The density of states near the Fermi level and Fermi velocity of crystals with the Heusler structure

None of the numbers below were measured. The density of states near the Fermi level and Fermi velocity of these 13 crystals with the Heusler structure were calculated with LDA in FLEUR MaX-R8.1. For the geometry, an earlier relaxation with r2SCAN was used. The mean atomic mass is not a calculated result. It follows directly from each crystal's formula.

| crystal | mean atomic mass (u) | DOS within 0.2 eV of the Fermi level (states/eV per atom) | mean Fermi velocity (×10⁵ m/s) |
|---|---|---|---|
| NbCo2Ir | 101 | 2.10 | 1.6 |
| TiAlFe2 | 47 | 0.99 | 2.1 |
| LiY2Pt | 95 | 0.80 | 3.1 |
| NbAlCo2 | 59 | 0.80 | 2.2 |
| NiPd2Sn | 98 | 0.58 | 6.0 |
| NbCo2Ag | 80 | 0.47 | 3.3 |
| AuPd2Sn | 132 | 0.42 | 8.8 |
| LiPd2Sn | 85 | 0.40 | 8.6 |
| LiGa2Ir | 85 | 0.40 | 8.0 |
| AgPd2Sn | 110 | 0.40 | 9.1 |
| AlFeCo2 | 50 | 0.38 | 4.7 |
| Al2RhIr | 87 | 0.34 | 4.4 |
| CuAu2Sn | 144 | 0.27 | 8.9 |

No crystal in the table exceeds the density of states near the Fermi level of NbCo2Ir, at 2.10 states/eV per atom, and none falls below that of CuAu2Sn, at 0.27 states/eV per atom. There is a clear tendency here for a higher Fermi velocity to come with a lower density of states near the Fermi level. The trend does not hold for AuPd2Sn and Al2RhIr. With 8.8 ×10⁵ m/s against 4.4 ×10⁵ m/s, AuPd2Sn is the one whose Fermi velocity is higher, but its density of states near the Fermi level is higher (0.42 states/eV per atom against 0.34 states/eV per atom). Averaged over the 3 crystals that contain niobium, the density of states near the Fermi level is 1.12 states/eV per atom. Averaged over all the others, it is 0.50 states/eV per atom.